# Volume per atom and electron–phonon coupling constant across crystals that contain germanium

For 8 crystals that contain germanium, the volume per atom and electron–phonon coupling constant were calculated with r2SCAN. The calculations were run in the unnamed code, and the results are collected in the table below.

```
crystal   structure  volume per atom (Å³)  electron–phonon coupling λ
Ti2NbGe6       C222                  15.9                       0.302
MoGe        WC type                  15.8                       0.177
Ti2TaGe6       C222                  15.8                       0.301
TiWGe2         P4mm                  15.5                       0.416
Ti2VGe6        C222                  15.3                       0.298
WMoSiGe        P3m1                  15.3                       0.236
WMoSi3Ge       P4mm                  13.8                       0.079
NiIrGe       P4/nmm                  13.2                       0.742
```

The volume per atom and the electron–phonon coupling constant appear to vary independently of each other within this set. The electron–phonon coupling constant ranges from 0.079 for WMoSi3Ge to 0.742 for NiIrGe.